Data brief: gap between filled and empty levels and outward shift of the neighbours of oxygen vacancies

The table lists the gap between filled and empty levels and outward shift of the neighbours of 11 oxygen vacancies, calculated with PBEsol in VASP.

\begin{tabular}{lrrrr}
\hline
crystal & crystal structure & defect & gap between filled and empty levels (eV) & mean outward shift of neighbours (Å) \\
\hline
ScNbPb2O6 & Amm2 & O vacancy (next to 2 Sc), cell of 29 atoms & 0.9 & 0.1 \\
BaSr7Ti8O24 & Pm-3m & O vacancy (site 2 of 2), cell of 39 atoms & 0.0 & 0.1 \\
La4Y2O9 & C2/m & O vacancy (site 5 of 5), cell of 29 atoms & 0.6 & 0.0 \\
Sr2GaSbO6 & P4/mbm & O vacancy (next to 1 Ga and 1 Sb), cell of 39 atoms & 1.7 & 0.0 \\
ScGa2InO6 & P-3m1 & O vacancy (next to 1 Ga and 3 In), cell of 29 atoms & 1.1 & 0.0 \\
Al2O3 & C2/m & O vacancy (site 1 of 3), cell of 29 atoms & 3.2 & -0.1 \\
TiVAl2O6 & R-3 & O vacancy, cell of 39 atoms & 0.0 & -0.1 \\
GeO2 & P4\_2/mnm & O vacancy, −0.5\% biaxial strain in the (001) plane, cell of 23 atoms & 1.3 & -0.1 \\
ZnAlGaO4 & R3m & O vacancy (next to 1 Ga and 3 Zn), cell of 27 atoms & 1.5 & -0.1 \\
ZnCdW2O8 & P2 & O vacancy (site 2 of 4), cell of 23 atoms & 1.5 & -0.2 \\
Na2LiN3O6 & Imm2 & O vacancy (site 1 of 2), cell of 23 atoms & 0.6 & -0.3 \\
\hline
\end{tabular}

No clear relation between the outward shift of the neighbours and the gap between filled and empty levels appeared in this table.